## Films that contain tin compared by surface energy and mean nearest-neighbour distance

Here 15 films that contain tin appear with their surface energy and mean nearest-neighbour distance, each computed with SevenNet-l3i5 using SevenNet.

```
crystal          crystal structure    film  surface energy (J/m²)  mean nearest-neighbour distance (Å)
SnSiO4(010)                   Cmmm   9.8 Å                    1.2                                 1.86
GeSnO4(100)                   Cmmm  12.9 Å                    0.9                                 1.93
CuSnO2(100)                 P4/nmm   7.6 Å                    0.4                                 2.04
SnGeSiC(11-20)                 R3m   5.7 Å                    0.9                                 2.05
Cd2SnO4(010)                  Pbam  10.0 Å                    0.8                                 2.13
HfSnS4(110)                 I4_1/a   8.8 Å                    0.2                                 2.47
ThCo2Sn2(100)               P4/nmm   8.8 Å                    0.9                                 2.55
Cu3AuSn4(10-10)              P-3m1  10.8 Å                    0.5                                 2.62
Ge2SnPb(100)                Pmn2_1   6.6 Å                    0.4                                 2.70
AuSn4(001)                    Ccce   6.5 Å                    0.3                                 2.78
CuAuSn8(010)                  C222   6.1 Å                    0.2                                 2.79
Sn4PbSe5(110)               I4/mmm  12.0 Å                    0.1                                 2.80
MgSnBi2(11-20)                 R3m   7.3 Å                    0.2                                 2.90
LiSn(110)                     P2/m  10.8 Å                    0.3                                 2.97
BaSn(001)                     Cmcm  11.8 Å                    0.3                                 3.32
```

Of all entries, BaSn(001) reaches the largest mean nearest-neighbour distance (3.32 Å), while SnSiO4(010) stays at the smallest (1.86 Å). In most pairs of crystals, the one with the larger mean nearest-neighbour distance has the lower surface energy.

ThCo2Sn2(100) breaks the pattern relative to CuSnO2(100). Its mean nearest-neighbour distance is larger (2.55 Å against 2.04 Å), and still its surface energy is higher (0.9 J/m² against 0.4 J/m²). Nearly equal mean nearest-neighbour distances, 2.04 Å for CuSnO2(100) and 2.05 Å for SnGeSiC(11-20), come with surface energies that differ clearly, 0.4 J/m² and 0.9 J/m².